Maximum shift of a host atom and maximum gap near the Fermi level computed for sulfur vacancies

The table below lists the maximum shift of a host atom and maximum gap near the Fermi level of 15 sulfur vacancies, calculated with PBE in VASP.

```
crystal	crystal structure	defect	max. shift of a host atom (Å)	max. gap near the Fermi level (eV)
SiS2	I-42d	S vacancy, cell of 29 atoms	0.581	2.8
Li8SeS3	Pm-3m	S vacancy, cell of 47 atoms	0.019	1.8
Na2ZnS2	Ibam	S vacancy, cell of 29 atoms	0.454	1.6
ZrHf2S6	–	S vacancy (next to 2 Hf and 1 Zr), sheet, cell of 26 atoms	0.339	1.5
HfS2	–	S vacancy, sheet, cell of 35 atoms	0.394	1.5
Mg2SeS	R3m	S vacancy (site 1 of 2), cell of 31 atoms	0.332	1.5
ZnCd3SeS3	P3m1	S vacancy (site 2 of 3), cell of 31 atoms	0.690	1.5
MgCd3S4	Amm2	S vacancy (next to 4 Cd), cell of 31 atoms	0.496	1.4
Li5CuSO2	P4/mmm	S vacancy, cell of 35 atoms	0.080	1.3
WS2	–	S vacancy, sheet, cell of 35 atoms	0.094	1.3
Rb2S	antifluorite	S vacancy, cell of 23 atoms	0.127	1.3
AlGaS3	C2/m	S vacancy (next to 1 Al and 2 Ga), cell of 29 atoms	0.516	1.3
Zn3SeS2	Cm	S vacancy (site 1 of 2), +1.2% biaxial strain in the (11-20) plane, cell of 23 atoms	0.664	1.2
Zn3Cd3TeS5	P3m1	S vacancy (site 5 of 5), cell of 35 atoms	0.482	0.4
Al4InCuS8	R3m	S vacancy (next to 4 Al), cell of 27 atoms	0.348	0.3
```

At one end of the maximum gap near the Fermi level range stands the S vacancy in SiS2 with 2.8 eV. At the other end stands the S vacancy in Al4InCuS8 with 0.3 eV. The maximum shift of a host atom and the maximum gap near the Fermi level show no clear relation in this table.